Table of bulk modulus, mean nearest-neighbour distance and Poisson's ratio for crystals that contain phosphorus

For 10 crystals that contain phosphorus, the bulk modulus, mean nearest-neighbour distance and Poisson's ratio were calculated with PET-OMAD-S. The calculations were run in UPET, and the results are collected in the table.

```
crystal    structure  bulk modulus (GPa)  mean nearest-neighbour distance (Å)  Poisson's ratio
TaNbSbPS2         Cm               90.17                                 2.48           0.2571
Al2GaP3         P3m1               81.36                                 2.36           0.2745
Al3InP4        I-42m               78.20                                 2.39           0.2915
Al8As7P           Pm               69.24                                 2.44           0.2736
GaIn3P4        P-4m2               68.59                                 2.48           0.2916
AlInSbP         Pmm2               57.82                                 2.52           0.3066
In4SbP3        I-42m               57.12                                 2.58           0.2910
In3SbAsP        P3m1               51.55                                 2.63           0.3088
In4Sb3P         Pmm2               45.80                                 2.69           0.3054
Sr6BiPN2       Fm-3m               43.47                                 2.75           0.1252
```

When the crystals are compared by mean nearest-neighbour distance, those with the larger values are mostly found to have a lower bulk modulus. An exception is found for TaNbSbPS2 and Al3InP4: the mean nearest-neighbour distance of TaNbSbPS2 is larger (2.48 Å against 2.39 Å), yet its bulk modulus is higher (90.17 GPa against 78.20 GPa). Among the listed crystals, the mean nearest-neighbour distance is largest for Sr6BiPN2, at 2.75 Å, and smallest for Al2GaP3, at 2.36 Å.